# Results for crystals of space group Pmma that contain carbon: formation energy, density and lattice parameter b

The table below gives the formation energy, density and lattice parameter b of 6 crystals of space group Pmma that contain carbon, all calculated with PBEsol in VASP 6.6.1.

<table>
<tr><th>crystal</th><th>formation energy (eV/atom)</th><th>density (g/cm³)</th><th>b (Å)</th></tr>
<tr><td>Ni2BC</td><td>0.2371</td><td>7.4</td><td>3.30</td></tr>
<tr><td>NbWAsC</td><td>−0.0862</td><td>10.8</td><td>3.16</td></tr>
<tr><td>NbWPC</td><td>−0.2230</td><td>10.3</td><td>3.16</td></tr>
<tr><td>NbWCN</td><td>−0.5539</td><td>12.2</td><td>2.95</td></tr>
<tr><td>Ti6AlInC2</td><td>−0.6356</td><td>5.2</td><td>4.17</td></tr>
<tr><td>NbWCO</td><td>−0.6837</td><td>11.6</td><td>3.01</td></tr>
</table>

There is a general tendency for the density to be lower where the lattice parameter b is larger. The lattice parameter b is largest for Ti6AlInC2, at 4.17 Å, and smallest for NbWCN, at 2.95 Å.